# Computed distance to the site's neighbours and change in volume per atom for a set of point defects in crystals that contain tin

With CP2K 2026.2, the distance to the site's neighbours and change in volume per atom were computed at the optB88-vdW level for 16 point defects in crystals that contain tin, which are collected in the following table.

| crystal | crystal structure | defect | mean distance to neighbours (Å) | change in volume (%) |
|---|---|---|---|---|
| SiGe5Sn2 | P3m1 | 25% Sb | 2.7247 | 1.33 |
| SiSn | Pmma | 25% Sb | 2.8442 | 9.03 |
| SiSn3C4 | P-43m | P-doped, cell of 32 atoms | 2.4393 | 3.58 |
| Nb3Sn | Pm-3n | 16.7% Zr | 3.1490 | 2.82 |
| SnC | wurtzite | Al-doped, cell of 36 atoms | 2.0678 | -1.48 |
| BaAu2SnS4 | C222_1 | In-doped, cell of 32 atoms | 2.5270 | -1.43 |
| ZrSnSe2S2 | P2/m | 25% P | 2.6404 | -1.23 |
| HfSnS4 | P2/m | La-doped, +1.5% biaxial strain in the (100) plane, cell of 24 atoms | 2.8381 | 0.34 |
| CdSnO3 | C2/m | 16.7% Sb | 2.1113 | 1.58 |
| PtSnS4 | P-3m1 | Sb-doped, +2% biaxial strain in the (0001) plane, cell of 24 atoms | 2.6717 | 0.17 |
| Si11Sn | Cm | 4.55% Ga | 2.4262 | 0.70 |
| Ga4SnO8 | C2/m | Pb-doped, cell of 26 atoms | 2.1939 | 4.02 |
| BaSnO3 | cubic perovskite | Ge-doped, cell of 40 atoms | 2.0018 | -1.62 |
| GeSnO4 | Cmmm | Bi-doped, cell of 24 atoms | 2.1911 | 7.14 |
| Si5Sn3 | Pm | 10% B | 2.2631 | -5.32 |
| SnSb2Te4 | R-3m | Se-doped, cell of 28 atoms | 2.9174 | -0.97 |

Among the listed crystals, the distance to the site's neighbours of Nb3Sn with 16.7% Zr is largest and that of Ge-doped BaSnO3 is smallest, with 3.1490 Å and 2.0018 Å respectively. When the crystals are ordered by distance to the site's neighbours, the values of the change in volume per atom show no clear trend. SiSn with 25% Sb and La-doped HfSnS4 have nearly the same distance to the site's neighbours (2.8442 Å and 2.8381 Å), but clearly different values of the change in volume per atom (9.03 % and 0.34 %).